Here are 8 crystals of space group Fm-3m, each with its maximum atomic spin moment and elastic constant C12. None of these numbers is measured. They come from PBEsol calculations that I ran in VASP.

```
crystal,max. spin moment of an atom (μB),C12 (GPa)
Ba2CoWO6,2.6,122
Cs2VPbBr6,2.6,12
GaFe3,2.4,189
Cs2ReCl6,2.3,8
Cs2MoCl6,1.6,9
Ni7Au,0.7,180
Ni7Sb,0.5,176
Cd6Mo,0.1,70
```

I looked for a link between the elastic constant C12 and the maximum atomic spin moment in these crystals and did not find a clear one. Splitting the table in two, I get a mean elastic constant C12 of 10 GPa for the 3 crystals that contain caesium and of 147 GPa for the rest. The elastic constants C12 range from 8 GPa for Cs2ReCl6 up to 189 GPa for GaFe3.